Maximum zone-centre phonon frequency without LO shift, Drude plasma energy and shear modulus of crystals with the Heusler structure

Values of maximum zone-centre phonon frequency without LO shift, Drude plasma energy and shear modulus for 9 crystals with the Heusler structure follow. They were calculated with PBE in VASP 6.6.1.

| crystal | max. phonon at Γ, no LO shift (cm⁻¹) | Drude plasma energy (eV) | shear modulus (GPa) |
|---|---|---|---|
| NbWMo2 | 243 | 7.49 | 111.1 |
| Ru2SiAs | 256 | 6.07 | 94.6 |
| Ru2SiGe | 261 | 6.05 | 88.6 |
| TiNbRu2 | 210 | 4.53 | 67.8 |
| Al2CoCu | 315 | 6.10 | 63.6 |
| MnNi2Sn | 209 | 5.67 | 38.6 |
| TiCu2Ag | 231 | 4.09 | 37.9 |
| MgScAg2 | 226 | 5.19 | 27.9 |
| LiAg2Sn | 262 | 6.69 | 17.9 |

Drude plasma energy and maximum zone-centre phonon frequency without LO shift tend to rise together. Compared with TiCu2Ag, MnNi2Sn has the higher Drude plasma energy (5.67 eV against 4.09 eV), yet its maximum zone-centre phonon frequency without LO shift of 209 cm⁻¹ is lower than the 231 cm⁻¹ of TiCu2Ag.

The highest maximum zone-centre phonon frequency without LO shift belongs to Al2CoCu, at 315 cm⁻¹. The lowest maximum zone-centre phonon frequency without LO shift belongs to MnNi2Sn, at 209 cm⁻¹. The Drude plasma energy hardly separates Ru2SiGe (6.05 eV) from Al2CoCu (6.10 eV), while the maximum zone-centre phonon frequency without LO shift does, at 261 cm⁻¹ and 315 cm⁻¹.